The table below gives Poisson's ratio, longitudinal speed of sound, Debye temperature and density of states near the Fermi level for 7 crystals of two elements, calculated with LDA using CP2K.

```
crystal               Poisson's ratio  longitudinal speed of sound (km/s)  elastic Debye temperature (K)  DOS within 0.2 eV of the Fermi level (states/eV per atom)
ZrSi (Pnma)                    0.2323                                 7.1                            540                                                      0.248
SbP3 (Pm)                      0.2676                                 4.6                            320                                                      0.184
LaSe (rock salt)               0.3277                                 4.3                            245                                                      0.501
Zn2Ge (antifluorite)           0.4197                                 3.8                            186                                                      0.203
CdTe (rock salt)               0.3263                                 3.5                            201                                                      0.458
La3Pb (Cu3Au type)             0.2874                                 3.1                            179                                                      1.226
LaPb3 (Cu3Au type)             0.3168                                 2.9                            163                                                      0.593
```

As a rule, the longitudinal speed of sound is lower where the density of states near the Fermi level is higher. This is a tendency, not a strict law. ZrSi and SbP3 go against this tendency. ZrSi has the higher density of states near the Fermi level of the two (0.248 states/eV per atom against 0.184 states/eV per atom), yet its longitudinal speed of sound (7.1 km/s) is higher than that of SbP3 (4.6 km/s). Averaging the density of states near the Fermi level over the 3 crystals that contain lanthanum gives 0.773 states/eV per atom. The same average over the other crystals gives 0.273 states/eV per atom. La3Pb has the highest density of states near the Fermi level in the table, at 1.226 states/eV per atom. The lowest density of states near the Fermi level belongs to SbP3, at 0.184 states/eV per atom.